Table of band gap and ionisation energy for films with (010) faces

Below are band gap and ionisation energy of 11 films with (010) faces. All values were calculated with r2SCAN in the unnamed code. Relaxation of the structures was done earlier, with PBEsol.

| crystal | crystal structure | film | band gap (eV) | ionisation energy (eV) |
|---|---|---|---|---|
| SnO2(010) | Pbca | 4.8 Å | 2.924 | 8.62 |
| Ga5InP6(010) | Cm | 5.8 Å | 0.579 | 5.65 |
| Al3SbAsP(010) | Cm | 6.1 Å | 0.408 | 5.51 |
| ZnCd3HgTe5(010) | Cm | 9.1 Å | 1.707 | 5.40 |
| RbCuBr3(010) | Pbcn | 18.3 Å | 0.492 | 5.35 |
| In2Ag3BiO6(010) | C2/m | 10.2 Å | 1.836 | 5.18 |
| Si5Ge3C2(010) | Cm | 7.1 Å | 0.302 | 5.05 |
| Si4Ge3SnC2(010) | Cm | 3.6 Å | 1.037 | 5.05 |
| SrCaCd4Sb4(010) | C2/m | 4.7 Å | 1.563 | 4.70 |
| Ag2Te(010) | P2_1/c | 4.4 Å | 0.517 | 4.36 |
| Sr3Fe2O5(010) | Immm | 3.8 Å | 0.952 | 2.48 |

Of all entries, SnO2(010) has the highest ionisation energy, 8.62 eV, and Sr3Fe2O5(010) the lowest ionisation energy, 2.48 eV. No clear relation between ionisation energy and band gap shows in this table. For ZnCd3HgTe5(010) and RbCuBr3(010), ionisation energy nearly matches (5.40 eV vs 5.35 eV), but band gap does not (1.707 eV vs 0.492 eV).